### Computed values for films with (11-20) faces: minimum direct gap, surface energy and ionisation energy

The minimum direct gap, surface energy and ionisation energy of 9 films with (11-20) faces are shown below. They were computed with the unnamed plane-wave code at the r2SCAN level.

```
crystal           crystal structure    film  minimum direct gap (eV)  surface energy (J/m²)  ionisation energy (eV)
GaInF6(11-20)                   R-3  12.9 Å                    4.091                  0.852                   10.12
MgO(11-20)                 wurtzite   6.6 Å                    3.711                  1.550                    5.87
BaNiF6(11-20)                  R-3m   7.3 Å                    2.261                  0.287                    9.08
In3P2N(11-20)                  P3m1   3.9 Å                    1.961                  0.485                    5.65
GaInS3(11-20)                   R3c   9.5 Å                    1.502                  0.379                    6.78
ScGaCu2O4(11-20)              P-3m1   4.6 Å                    1.136                  1.202                    4.32
Cs2O(11-20)                    R-3m   4.1 Å                    1.056                  0.163                    1.96
YAlInN3(11-20)                 P3m1   9.7 Å                    0.831                  1.588                    3.86
K4ZnP2(11-20)                  R-3m   8.5 Å                    0.619                  0.361                    2.82
```

In this table, the surface energy and the minimum direct gap show no clear relation.